This entry records band gap and lattice parameter a for 6 crystals of space group P4/mmm that contain nitrogen. None of the values are measured: each comes from a PW91 calculation in GPAW 26.7.0. PW91 tends to give band gaps below the measured values.

```
crystal  band gap (eV)  a (Å)
GaAlN2           0.947  2.961
ScAlN2           0.755  3.056
ScGaN2           0.000  3.114
GaInN2           0.000  3.196
ScInN2           0.440  3.245
Y2PN             0.000  3.761
```

- There is a general tendency in the table for a larger band gap to go with a smaller lattice parameter a, although it does not hold for every pair.
- Compare ScInN2 and ScGaN2. Although ScInN2 has the larger band gap (0.440 eV, with 0.000 eV for ScGaN2), its lattice parameter a is larger, at 3.245 Å against 3.114 Å.
- The band gap shows no steady trend down the group in ScAlN2 0.755 eV, ScGaN2 0.000 eV, ScInN2 0.440 eV, although the rest of the formula stays the same.